**Table of crystals that contain cobalt with their transverse speed of sound, Young's modulus, minimum optical phonon frequency and maximum zone-centre phonon frequency without LO shift**

The following table collects calculated transverse speed of sound, Young's modulus, minimum optical phonon frequency and maximum zone-centre phonon frequency without LO shift for 13 crystals that contain cobalt. We obtain them with PBE in VASP.

| crystal | structure | transverse speed of sound (km/s) | Young's modulus (GPa) | min. optical phonon at Γ (cm⁻¹) | max. phonon at Γ, no LO shift (cm⁻¹) |
|---|---|---|---|---|---|
| CoNiB2 | Amm2 | 4.23 | 338.39 | 230.7 | 747.4 |
| CoRu2Mo | P4/mmm | 3.76 | 396.79 | 125.3 | 192.7 |
| Co3PdSi4 | R3 | 3.44 | 218.74 | 127.6 | 394.2 |
| Co3Ru | Cu3Au type | 3.44 | 301.10 | 174.8 | 223.8 |
| Co3IrSi4 | R3 | 3.35 | 253.65 | 134.9 | 421.0 |
| GaCo4AuS8 | F-43m | 3.00 | 129.92 | 73.8 | 420.8 |
| Zr4Co4BiSb3 | P-43m | 2.96 | 187.14 | 83.9 | 249.7 |
| ZnFeCo2 | P4/mmm | 2.89 | 186.53 | 179.9 | 273.1 |
| CoF2 | rutile | 2.71 | 89.23 | 79.0 | 449.6 |
| CoNiSiGe | Pmm2 | 2.58 | 134.44 | 146.5 | 358.0 |
| CoPtSi | half-Heusler | 2.55 | 195.19 | 222.7 | 370.9 |
| CoCu2 | I4/mmm | 2.49 | 146.71 | 141.3 | 236.1 |
| CoAg | P4/nmm | 2.14 | 116.57 | 86.2 | 254.6 |

The transverse speed of sound ranges from 2.14 km/s for CoAg to 4.23 km/s for CoNiB2. The transverse speed of sound and the Young's modulus tend to rise together: a higher transverse speed of sound usually comes with a higher Young's modulus. The tendency does not hold for GaCo4AuS8 and CoPtSi. Although GaCo4AuS8 has a higher transverse speed of sound (3.00 km/s against 2.55 km/s), its Young's modulus is lower than that of CoPtSi (129.92 GPa against 195.19 GPa). The comparison of CoF2 with CoCu2 shows the same kind of departure. With 2.71 km/s against 2.49 km/s, CoF2 has the higher transverse speed of sound, but its Young's modulus of 89.23 GPa is lower than that of CoCu2, which is 146.71 GPa.